For 6 crystals of space group P6/mmm we have calculated the Fermi velocity and density of states near the Fermi level with PBE, and the runs were done in CP2K. The results are tabulated below. Before these calculations, all structures were relaxed with r2SCAN. The mean atomic mass given in the table is simply taken from the formula of each crystal.

| crystal | mean Fermi velocity (×10⁵ m/s) | DOS within 0.2 eV of the Fermi level (states/eV per atom) | mean atomic mass (u) |
|---|---|---|---|
| NbB2 | 8.320 | 0.335 | 38 |
| NbC2 | 8.343 | 0.446 | 39 |
| MoB2 | 6.455 | 0.493 | 39 |
| NbAl2 | 4.341 | 0.596 | 49 |
| NbP2 | 6.441 | 0.681 | 52 |
| MoP2 | 5.569 | 0.599 | 53 |

There is a general tendency in the table for a higher mean atomic mass to go with a higher density of states near the Fermi level, although it does not hold for every pair. It does not hold for MoP2 against NbP2: mean atomic mass 53 u against 52 u, but density of states near the Fermi level 0.599 states/eV per atom against 0.681 states/eV per atom, so the density of states near the Fermi level of MoP2 is lower. The density of states near the Fermi level is highest for NbP2 (0.681 states/eV per atom) and lowest for NbB2 (0.335 states/eV per atom).